The following values of maximum shift of a host atom, maximum gap near the Fermi level and defect formation energy were calculated for 6 oxygen interstitials in crystals that contain nitrogen with PBEsol, using VASP.

```
crystal	crystal structure	defect	max. shift of a host atom (Å)	max. gap near the Fermi level (eV)	defect formation energy (eV)
Sc3In2N5	C2/m	O interstitial, cell of 31 atoms	0.50	1.135	0.63
Al2GaN3	Cm	O interstitial, cell of 37 atoms	0.55	3.140	1.17
Al5GaN6	P3m1	O interstitial, cell of 49 atoms	0.55	3.431	1.23
AlIn2N3	P3m1	O interstitial, cell of 25 atoms	0.62	0.413	-0.36
AlGa4InN6	Cm	O interstitial, cell of 37 atoms	0.69	1.204	1.24
MgCN2	R-3m	O interstitial, cell of 33 atoms	1.25	2.871	0.98
```

Crystals with a larger maximum gap near the Fermi level tend to have a higher defect formation energy. The O interstitial in Al2GaN3 and the O interstitial in AlGa4InN6 run against this tendency: the O interstitial in Al2GaN3 has the larger maximum gap near the Fermi level (3.140 eV against 1.204 eV), yet its defect formation energy is lower (1.17 eV against 1.24 eV). Of the crystals listed, the O interstitial in Al5GaN6 has the largest maximum gap near the Fermi level (3.431 eV) and the O interstitial in AlIn2N3 the smallest maximum gap near the Fermi level (0.413 eV).

Only neutral defects are treated, and atoms removed or added are taken from or given to the pure elements.